Elastic constant C33, minimum optical phonon frequency and elastic constant C12 of crystals of space group I-4m2 that contain silicon

Listed here are the elastic constant C33, minimum optical phonon frequency and elastic constant C12 of 15 crystals of space group I-4m2 that contain silicon. All values were obtained from PET-OMAD-S calculations run in UPET 0.3.1.

| crystal | C33 (GPa) | min. optical phonon at Γ (cm⁻¹) | C12 (GPa) |
|---|---|---|---|
| TaSi2C3 | 335.8 | 164 | 77.8 |
| VWMo2Si8 | 461.3 | 163 | 60.3 |
| NbWMo2Si8 | 442.7 | 150 | 59.3 |
| Si3GeC2 | 248.1 | 145 | 96.4 |
| Si4SnC5 | 346.1 | 135 | 34.1 |
| HfNiRuSi2 | 338.9 | 113 | 161.3 |
| NbNiRuSi2 | 349.3 | 112 | 192.8 |
| HfPdRuSi2 | 341.7 | 94 | 156.3 |
| Si9Ge | 133.3 | 88 | 36.7 |
| HfPtRuSi2 | 358.0 | 84 | 175.0 |
| Ta3WSi4C8 | 325.3 | 78 | 114.3 |
| Si5Ge3C2 | 192.5 | 77 | 55.1 |
| Si2Ge2SnC | 128.7 | 63 | 77.3 |
| Si2Ge3Pb | 87.1 | 47 | 34.9 |
| ZrSi4Ge5 | 121.3 | 38 | 33.2 |

A higher minimum optical phonon frequency mostly goes together with a higher elastic constant C33 in this table. Exceptions exist, such as Si3GeC2 compared with HfPtRuSi2. The minimum optical phonon frequency of Si3GeC2 (145 cm⁻¹) is higher than that of HfPtRuSi2 (84 cm⁻¹), but its elastic constant C33 (248.1 GPa) is lower than 358.0 GPa.